The following 8 crystals that contain indium were calculated with PET-OMAD-S in UPET. The table gives their density, formation energy, minimum optical phonon frequency and lattice thermal conductivity at 300 K.

| crystal | structure | density (g/cm³) | formation energy (eV/atom) | min. optical phonon at Γ (cm⁻¹) | lattice thermal conductivity at 300 K (W/(m K)) |
|---|---|---|---|---|---|
| AlIn2Sb3 | P3m1 | 5.27 | −0.0767 | 36 | 9.7 |
| In4Sb3P | P-43m | 5.54 | −0.0798 | 42 | 7.8 |
| In4AsP3 | P-43m | 4.99 | −0.1989 | 60 | 39.9 |
| Al2InBiP2 | Cm | 4.83 | −0.2102 | 52 | 9.9 |
| GaInN2 | R3m | 6.57 | −0.2356 | 101 | 64.1 |
| Al2InSbP2 | Cm | 3.98 | −0.2983 | 63 | 18.0 |
| AlInAsP | R3m | 4.27 | −0.3316 | 56 | 29.0 |
| InAlN2 | R-3m | 6.79 | −0.4878 | 190 | 10.9 |

There is an inverse tendency: where the minimum optical phonon frequency is higher, the formation energy is usually lower. One exception is GaInN2 compared with AlInAsP. Its minimum optical phonon frequency of 101 cm⁻¹ exceeds the 56 cm⁻¹ of AlInAsP, while its formation energy of −0.2356 eV/atom is higher than the −0.3316 eV/atom of AlInAsP. Crystals that contain antimony, 3 in total, average −0.1516 eV/atom in formation energy, compared with −0.2928 eV/atom for the remaining ones.